This table covers 10 crystals that contain sulfur. The columns give effective hole mass and elastic constant C33, calculated with r2SCAN in the unnamed code.

| crystal | structure | hole mass (mₑ) | C33 (GPa) |
|---|---|---|---|
| ZnS | P6_3mc | 0.44 | 147.48 |
| GaCd2CuS4 | I-42m | 0.64 | 96.71 |
| ZnBe3Te2S2 | R3m | 0.36 | 149.92 |
| Be2CdHgS4 | P3m1 | 0.62 | 181.97 |
| AgGaS2 | P3m1 | 0.56 | 183.64 |
| Zn2CdHgS4 | P3m1 | 0.42 | 128.04 |
| Mg6Se5S | R3 | 0.69 | 78.16 |
| LiAgS | I4/mmm | 1.22 | 52.36 |
| MgGaInS4 | R3m | 1.20 | 87.60 |
| LaSc2S4Br | P4/mmm | 0.62 | 78.20 |

The effective hole mass is largest for LiAgS (1.22 mₑ) and smallest for ZnBe3Te2S2 (0.36 mₑ). Where the effective hole mass is larger, the elastic constant C33 is mostly lower. Be2CdHgS4 and Zn2CdHgS4 break the trend. The effective hole mass is larger for Be2CdHgS4 (0.62 mₑ) than for Zn2CdHgS4 (0.42 mₑ). The elastic constant C33 is higher for Be2CdHgS4 (181.97 GPa) than for Zn2CdHgS4 (128.04 GPa). 3 crystals contain zinc. Their mean effective hole mass is 0.41 mₑ. For the others it is 0.79 mₑ.